**How crystals of two elements compare in density and formation energy**

UPET calculations at the PET-OMAD-S level supplied the density and formation energy of the 15 crystals of two elements collected here. The mean atomic mass is not a calculated result. It follows directly from the chemical formula.

```
crystal     structure  density (g/cm³)  mean atomic mass (u)  formation energy (eV/atom)
LuIr        CsCl type             16.7                 183.6                     -0.8133
RhTe2            Pnnm              8.4                 119.4                     -0.3853
In3Rh      Cu3Au type              9.6                 111.8                      0.0024
InPd3          I4/mmm             11.5                 108.5                     -0.4655
SiSn3           P-4m2              5.2                  96.1                      0.0970
HfB         rock salt             11.4                  94.7                     -0.4284
Zn2Pd3         I4/mmm             10.8                  90.0                     -0.5155
AlIn            Fd-3m              5.5                  70.9                      0.1710
Ti2Pd          I4/mmm              7.2                  67.4                     -0.4687
Mg2Cd    antifluorite              3.6                  53.7                      0.0445
SiGe             Iba2              4.3                  50.4                      0.1251
Zr3N4           I-43d              5.2                  47.1                     -1.4702
GeS2           rutile              3.9                  45.6                     -0.0865
Si4Ge              C2              3.0                  37.0                      0.0052
MgAl             Imma              2.3                  25.6                      0.0289
```

No other crystal in the table reaches the density of LuIr, 16.7 g/cm³, and none falls below that of MgAl, 2.3 g/cm³. Where the mean atomic mass is higher, the density is usually higher too. The rule does not hold for every pair. RhTe2 has a higher mean atomic mass than HfB (119.4 u against 94.7 u), yet a lower density (8.4 g/cm³ against 11.4 g/cm³). RhTe2 has heavier atoms than HfB, yet it is the less dense crystal. The explanation lies in the volume per atom, 23.6 Å³ for RhTe2 and 13.8 Å³ for HfB. Dividing the mean atomic mass by this larger volume gives RhTe2 the lower density. SiSn3 and HfB have nearly the same mean atomic mass, 96.1 u and 94.7 u, yet their densities differ clearly: 5.2 g/cm³ against 11.4 g/cm³. The 3 crystals that contain germanium have a mean density of 3.7 g/cm³, against 8.1 g/cm³ for the rest.